Point defects in crystals that contain tantalum, calculated change in volume per atom and density of states near the Fermi level

For 6 point defects in crystals that contain tantalum, the change in volume per atom and density of states near the Fermi level were calculated with PBEsol using VASP 6.6.1. The results are given below.

```
crystal   crystal structure                      defect  change in volume (%)  DOS within 0.4 eV of the Fermi level (states/eV per atom)
TiTaCN                  R3m                       25% P                 6.826                                                        0.3
TiTa3C4                C2/m                     6.25% S                 2.806                                                        0.3
TaNbB2                 Amm2                    7.14% Cl                 2.326                                                        0.3
TiTaNbC3               P3m1                      3.7% P                 1.653                                                        0.3
TiTaAl2                Pmmm  Nb-doped, cell of 32 atoms                 0.008                                                        0.7
Ta2Cu3Ag               P3m1                     12.5% W                -0.733                                                        0.6
```

The largest change in volume per atom in the table belongs to TiTaCN with 25% P, at 6.826 %. The smallest change in volume per atom belongs to Ta2Cu3Ag with 12.5% W, at -0.733 %. In most cases, a higher density of states near the Fermi level goes with a smaller change in volume per atom. The tendency does not hold for Nb-doped TiTaAl2 and Ta2Cu3Ag with 12.5% W. Although Nb-doped TiTaAl2 has the higher density of states near the Fermi level, 0.7 states/eV per atom compared with 0.6 states/eV per atom, its change in volume per atom of 0.008 % is larger than the -0.733 % of Ta2Cu3Ag with 12.5% W.